### Calculated formation energy, density and volume per atom for crystals that contain germanium

I ran SevenNet-0 calculations in SevenNet 0.13.0 for 9 crystals that contain germanium. The table gives their formation energy, density and volume per atom. The mean atomic mass is not a result of the calculations. It follows from the formula.

\begin{tabular}{lrrrr}
\hline
crystal & formation energy (eV/atom) & density (g/cm³) & volume per atom (Å³) & mean atomic mass (u) \\
\hline
SiGeO4 (P-42\_1m) & -2.128 & 5.16 & 8.8 & 27 \\
TiGeO4 (P-42\_1m) & -2.315 & 4.97 & 10.3 & 31 \\
GeSnO3 (cubic perovskite) & -0.967 & 5.96 & 13.3 & 48 \\
NiPdGe2 (P2\_1/m) & -0.394 & 8.55 & 15.1 & 78 \\
TiGe2 (Fddd) & -0.470 & 6.62 & 16.2 & 64 \\
NbGe2 (I4/mmm) & -0.262 & 7.82 & 16.9 & 79 \\
LaRhGe3 (I4mm) & -0.768 & 7.52 & 20.3 & 92 \\
Si3GeSn4 (Pm) & 0.132 & 4.68 & 28.0 & 79 \\
GeSn (Imm2) & 0.044 & 5.28 & 30.1 & 96 \\
\hline
\end{tabular}

Si3GeSn4 comes out with the highest formation energy, 0.132 eV/atom. At the other end is TiGeO4, with -2.315 eV/atom. Crystals with a larger volume per atom mostly have a higher formation energy as well. It is a tendency, not a strict rule. LaRhGe3 is one case that doesn't fit. Its volume per atom of 20.3 Å³ is larger than the 15.1 Å³ of NiPdGe2. Its formation energy of -0.768 eV/atom is lower than the -0.394 eV/atom of NiPdGe2. 3 crystals in the table contain oxygen. Their mean formation energy is -1.803 eV/atom, against -0.286 eV/atom for the others.